What follows is a table of distance to the site's neighbours, change in volume per atom and density of states near the Fermi level for 8 point defects in crystals that contain zirconium, all of it calculated with LDA in VASP.

```
crystal    crystal structure                                                                defect  mean distance to neighbours (Å)  change in volume (%)  DOS within 0.4 eV of the Fermi level (states/eV per atom)
Mg3Zr3Tl2               Amm2                                                              16.7% Nb                            3.083                -1.672                                                      0.669
ZrPtSi2               Pmn2_1                                                                25% As                            2.866                 8.355                                                      0.489
Zr5SiSb3            P6_3/mcm                                                              16.7% Sn                            3.156                 0.135                                                      0.440
ZrHfTiN3                P3m1                                             V-doped, cell of 24 atoms                            2.162                -2.021                                                      0.381
ZrTi3Si4                  Pm                                            Hf-doped, cell of 32 atoms                            2.671                -0.292                                                      0.381
ZrTiN2                  R-3m                                                              14.3% Pb                            2.409                 3.084                                                      0.352
ZrHfN2                 P-3m1                                            Sc-doped, cell of 32 atoms                            2.257                -0.373                                                      0.250
ZrTaNb2N4               P3m1  Sb-doped, −2.4% biaxial strain in the (0001) plane, cell of 32 atoms                            2.324                 1.296                                                      0.242
```

The highest density of states near the Fermi level in the table belongs to Mg3Zr3Tl2 with 16.7% Nb, at 0.669 states/eV per atom, and the lowest to Sb-doped ZrTaNb2N4, at 0.242 states/eV per atom. The density of states near the Fermi level and the distance to the site's neighbours largely move in step: the higher the one, the larger the other, as a rule. The rule does not hold for V-doped ZrHfTiN3 compared with Sb-doped ZrTaNb2N4. Its density of states near the Fermi level is higher (0.381 states/eV per atom versus 0.242 states/eV per atom), but its distance to the site's neighbours is smaller (2.162 Å versus 2.324 Å). The 4 crystals that contain nitrogen have a mean density of states near the Fermi level of 0.306 states/eV per atom, the others one of 0.495 states/eV per atom.